# Crystals that contain lanthanum: volume per atom, density and formation energy

The table below lists the volume per atom, density and formation energy of 9 crystals that contain lanthanum. All values were calculated with LDA in VASP.

```json
[
  {"crystal": "LaGa3Ag", "structure": "I-4m2", "volume per atom (Å³)": 19.23, "density (g/cm³)": 7.873, "formation energy (eV/atom)": -0.562},
  {"crystal": "LaFe4P12", "structure": "Im-3", "volume per atom (Å³)": 13.49, "density (g/cm³)": 5.314, "formation energy (eV/atom)": -0.819},
  {"crystal": "LaLu3N4", "structure": "Pm-3m", "volume per atom (Å³)": 14.04, "density (g/cm³)": 10.640, "formation energy (eV/atom)": -1.949},
  {"crystal": "LaInO3", "structure": "P3m1", "volume per atom (Å³)": 13.85, "density (g/cm³)": 7.236, "formation energy (eV/atom)": -2.728},
  {"crystal": "LaPO4", "structure": "Cmcm", "volume per atom (Å³)": 11.17, "density (g/cm³)": 5.795, "formation energy (eV/atom)": -3.115},
  {"crystal": "LaMg2TaO6", "structure": "C2/m", "volume per atom (Å³)": 13.03, "density (g/cm³)": 5.919, "formation energy (eV/atom)": -3.201},
  {"crystal": "NaLaTi2O6", "structure": "P4/mmm", "volume per atom (Å³)": 11.28, "density (g/cm³)": 5.206, "formation energy (eV/atom)": -3.456},
  {"crystal": "LaYTi2O6", "structure": "P-3m1", "volume per atom (Å³)": 12.89, "density (g/cm³)": 5.404, "formation energy (eV/atom)": -3.526},
  {"crystal": "LaTaO4", "structure": "P2/c", "volume per atom (Å³)": 13.25, "density (g/cm³)": 8.017, "formation energy (eV/atom)": -3.628}
]
```

The density ranges from 5.206 g/cm³ for NaLaTi2O6 to 10.640 g/cm³ for LaLu3N4. Where the volume per atom is larger, the density is mostly higher too. The tendency does not hold for LaFe4P12 and LaPO4: LaFe4P12 has the larger volume per atom, 13.49 Å³ against 11.17 Å³, but a lower density, 5.314 g/cm³ against 5.795 g/cm³. Density follows from two quantities: the mean atomic mass and the volume per atom. It equals the first divided by the second. For a mass in u and a volume in Å³, a factor of 1.6605 converts the result to g/cm³.

Volumes calculated with LDA are usually slightly smaller than measured. This makes the densities slightly too high.